**Survey of band gaps across crystals that contain titanium**

Calculations with HSEsol in the unnamed code give the band gaps of 11 crystals that contain titanium. The table collects the results. A prior relaxation with PBEsol provided the crystal structures. One column differs in kind. The mean atomic mass follows from the formula and is not a calculated result.

```
crystal,structure,mean atomic mass (u),band gap (eV)
LaY2TiO6,P3m1,46.1,0.00
ZrTiPb2O6,P4/mmm,64.9,2.83
Sr2TiPbO6,I4/m,52.6,3.14
BaCaTi2O6,P4/mmm,36.9,3.25
HfTiPb2O6,I4/m,73.7,3.27
ZrTi2Pb3O9,Cm,63.5,3.30
TiSnPb2O6,Pmm2,67.7,3.35
TiO2,rutile,26.6,3.36
CaTiO3,cubic perovskite,27.2,3.36
HfTiO4,Pc,48.4,4.56
Ba2TiSnO6,Fm-3m,53.7,4.62
```

Knowing the mean atomic mass of a crystal in this table does not tell us much about its band gap. The band gap reaches its maximum for Ba2TiSnO6 and its minimum for LaY2TiO6. The two values are 4.62 eV and 0.00 eV.